For 12 crystals of two elements, the table gives the minimum direct gaps as calculated with PBE in Elk. All crystal structures were relaxed beforehand with rVV10. Unlike the other columns, the mean atomic mass follows directly from the formula.

| crystal | minimum direct gap (eV) | mean atomic mass (u) |
|---|---|---|
| MoTe2 (P6_3/mmc) | 0.913 | 117 |
| BN (P6_3/mmc) | 3.591 | 12 |
| MoSe2 (P6_3/mmc) | 1.308 | 85 |
| MoTe2 (R3m) | 0.988 | 117 |
| AlN (P-6m2) | 2.061 | 20 |
| WTe2 (R3m) | 0.976 | 146 |
| BN (Fmm2) | 4.483 | 12 |
| BN (P-6m2) | 4.439 | 12 |
| AlN (P6_3/mmc) | 2.622 | 20 |
| GaN (P-6m2) | 1.515 | 42 |
| GaN (P6_3/mmc) | 1.563 | 42 |
| MoS2 (P6_3/mmc) | 1.546 | 53 |

The minimum direct gap ranges from 0.913 eV for MoTe2 (P6_3/mmc) to 4.483 eV for BN (Fmm2). Where the minimum direct gap is larger, the mean atomic mass is mostly lower. WTe2 runs against this tendency: its minimum direct gap is larger than that of MoTe2 (P6_3/mmc) (0.976 eV vs. 0.913 eV), but its mean atomic mass is higher (146 u vs. 117 u). Going down the group in MoS2 1.546 eV, MoSe2 1.308 eV, MoTe2 (P6_3/mmc) 0.913 eV, with only one element replaced, the minimum direct gap decreases throughout.